Here the minimum direct gap and density of 8 crystals of three elements are shown. Each value was calculated in VASP, with PBEsol as the method.

```
crystal  structure  minimum direct gap (eV)  density (g/cm³)
ZrHf3O8       C222                      4.3              7.5
YAgO2         R-3m                      3.0              5.9
Li2TiO3       C2/c                      2.5              3.6
Mg2CdO3       C2/m                      2.3              5.4
ZnPbS2         R3m                      1.6              5.5
CaGeS2        R-3m                      1.5              3.5
InAlN2       P-3m1                      1.5              5.6
LiAlS2        Pmmm                      0.5              1.9
```

When the crystals are compared in pairs, the one with the larger minimum direct gap usually also has the higher density. An exception to this tendency is formed by Li2TiO3 and InAlN2. The minimum direct gap of Li2TiO3 is larger (2.5 eV against 1.5 eV), yet its density (3.6 g/cm³) is lower than that of InAlN2 (5.6 g/cm³). For the 3 crystals that contain sulfur, the density averages 3.6 g/cm³. The remaining crystals average 5.6 g/cm³. For ZrHf3O8, the density is highest in the table, at 7.5 g/cm³. For LiAlS2, it is lowest, at 1.9 g/cm³.